The table below lists density of states near the Fermi level and lattice parameter b for 7 crystals of space group P2/m that contain nitrogen. All values are calculated, using PBEsol in VASP.

| crystal | DOS within 0.2 eV of the Fermi level (states/eV per atom) | b (Å) |
|---|---|---|
| VMo3N4 | 0.5 | 2.809 |
| NbMo3N4 | 0.5 | 2.858 |
| TaMo3N4 | 0.5 | 2.863 |
| ZrTi2WN4 | 0.4 | 3.049 |
| ZrTiCr2N4 | 0.3 | 3.065 |
| HfTaNb2N4 | 0.4 | 3.125 |
| Zr2HfTiN4 | 0.4 | 3.157 |

Crystals with a higher density of states near the Fermi level mostly have a smaller lattice parameter b. It's a tendency, not a rule. The trend breaks for Zr2HfTiN4 and ZrTiCr2N4. Their densities of states near the Fermi level are 0.4 states/eV per atom and 0.3 states/eV per atom, their lattice parameters b 3.157 Å and 3.065 Å. So Zr2HfTiN4 has the higher density of states near the Fermi level but a larger lattice parameter b. The lattice parameter b ranges from 2.809 Å for VMo3N4 to 3.157 Å for Zr2HfTiN4. Look at VMo3N4 2.809 Å, NbMo3N4 2.858 Å, TaMo3N4 2.863 Å. One element goes down its group, and the lattice parameter b goes up every time.

One caveat: some of these crystals exist only on paper. Whether all of them can be made is not shown by these calculations.